Calculations with PET-OMat-S, carried out in UPET 0.3.1, yielded the longitudinal speed of sound, minimum optical phonon frequency, bulk modulus and shear modulus of the 9 crystals that contain magnesium shown in the table.

```
crystal             longitudinal speed of sound (km/s)  min. optical phonon at Γ (cm⁻¹)  bulk modulus (GPa)  shear modulus (GPa)
MgCr4CoO8 (F-43m)                                7.768                              200                 168                 80.5
Mg2WGeO6 (R3)                                    5.860                               95                 129                 51.2
MgFePd (Imma)                                    4.976                               83                 102                 44.3
Mg2Pd (P6_222)                                   4.698                               44                  65                 24.9
MgZn3CdSe5 (Imm2)                                4.100                               41                  51                 21.8
MgCd2Se2S (Cmc2_1)                               3.938                               40                  47                 16.0
Mg2ZnCdSe4 (P3m1)                                4.078                               32                  47                 17.3
MgCu3HgS5 (R3m)                                  4.288                               30                  67                 14.9
MgCdHgO3 (Cmc2_1)                                4.216                               22                  92                 20.9
```

Crystals with a higher bulk modulus tend to have a higher longitudinal speed of sound as well. The tendency is not followed by MgCdHgO3 and Mg2Pd. Although the bulk modulus of MgCdHgO3 is higher (92 GPa against 65 GPa), its longitudinal speed of sound is lower than that of Mg2Pd (4.216 km/s against 4.698 km/s). Among the crystals listed, MgCr4CoO8 has the highest longitudinal speed of sound, at 7.768 km/s, and MgCd2Se2S the lowest, at 3.938 km/s.